### Table of work function and density of states near the Fermi level for films with (0001) faces

Here we report calculated work function and density of states near the Fermi level for 9 films with (0001) faces. All values come from LDA calculations run in Quantum ESPRESSO 7.5. The geometries used throughout were relaxed beforehand with PBE, a different method from the one used for the properties.

| crystal | crystal structure | film | work function (eV) | DOS within 0.2 eV of the Fermi level (states/eV per atom) |
|---|---|---|---|---|
| Nb2MoSi6(0001) | – | 13 Å, Mo at the surface | 4.685 | 0.54 |
| In(0001) | – | 14 Å, In at the surface | 4.152 | 0.59 |
| Ti2O3(0001) | R-3c | 4.7 Å | 3.756 | 0.65 |
| NbSi2(0001) | – | 13 Å, Nb at the surface | 4.306 | 0.69 |
| Tc(0001) | – | 9 Å, Tc at the surface | 4.993 | 0.73 |
| ReTc(0001) | – | 9 Å, Re at the surface | 5.349 | 0.76 |
| PtRu(0001) | – | 9 Å, Pt at the surface | 5.792 | 0.98 |
| FeCo2(0001) | CdI2 type | 6.2 Å | 5.258 | 1.18 |
| Rh(0001) | hcp | 8.8 Å | 5.647 | 2.08 |

- Crystals with a higher density of states near the Fermi level mostly show a larger work function too, although not every pair need follow this.
- The trend does not hold for Ti2O3(0001) and Nb2MoSi6(0001). Although the density of states near the Fermi level of Ti2O3(0001) is higher (0.65 states/eV per atom versus 0.54 states/eV per atom), its work function (3.756 eV) is smaller than that of Nb2MoSi6(0001) (4.685 eV).
- The density of states near the Fermi level is highest for Rh(0001) (2.08 states/eV per atom) and lowest for Nb2MoSi6(0001) (0.54 states/eV per atom).